We begin with a table of 17 crystals that contain phosphorus, giving the Young's modulus, elastic constant C12, elastic constant C33 and density of each as calculated with PET-OMat-S in the program UPET.

| crystal | Young's modulus (GPa) | C12 (GPa) | C33 (GPa) | density (g/cm³) |
|---|---|---|---|---|
| B6PN5 (R3) | 666.70 | 132 | 794.62 | 3.333 |
| Al4As2PN (P-42m) | 125.85 | 67 | 131.89 | 3.334 |
| Al4GaP5 (R3m) | 120.19 | 50 | 162.86 | 2.644 |
| Ca6SbPN2 (P4/mmm) | 118.62 | 23 | 131.64 | 3.163 |
| BeGeAsP (R3m) | 117.57 | 45 | 152.78 | 4.111 |
| Al3P2N (P3m1) | 116.85 | 60 | 213.05 | 2.526 |
| Al2AsP (R3m) | 107.54 | 46 | 147.76 | 2.994 |
| CsBe4P3 (P4/mmm) | 91.83 | 9 | 78.99 | 3.161 |
| Cr2BiPO6 (R3) | 85.00 | 88 | 148.49 | 5.700 |
| Al2InSbP2 (I-4m2) | 83.90 | 24 | 90.58 | 3.817 |
| In2AsP (R3m) | 72.39 | 34 | 103.36 | 4.971 |
| Sn3P4 (P6_3/m) | 36.77 | 33 | 61.41 | 3.796 |
| Mn2PI (P-6m2) | 34.97 | 4 | 84.39 | 5.761 |
| AlSb2P3 (I-4m2) | 30.21 | 27 | 141.99 | 3.871 |
| RbBa2PCl2 (P-6m2) | 25.96 | 20 | 43.80 | 3.471 |
| Eu3BiP (P-6m2) | 14.93 | 33 | 57.42 | 5.784 |
| Cs2Rb2PCl (R-3m) | 12.24 | 8 | 11.53 | 2.859 |

The highest Young's modulus in the table belongs to B6PN5, at 666.70 GPa, and the lowest to Cs2Rb2PCl, at 12.24 GPa. Crystals with a higher Young's modulus tend, on the whole, to have a higher elastic constant C33 as well. Compare CsBe4P3 with AlSb2P3: CsBe4P3 has the higher Young's modulus, 91.83 GPa as against 30.21 GPa, and yet its elastic constant C33 (78.99 GPa) is lower than that of AlSb2P3 (141.99 GPa). Likewise, Al4As2PN has a higher Young's modulus than Al3P2N (125.85 GPa and 116.85 GPa respectively), while its elastic constant C33 is lower (131.89 GPa and 213.05 GPa).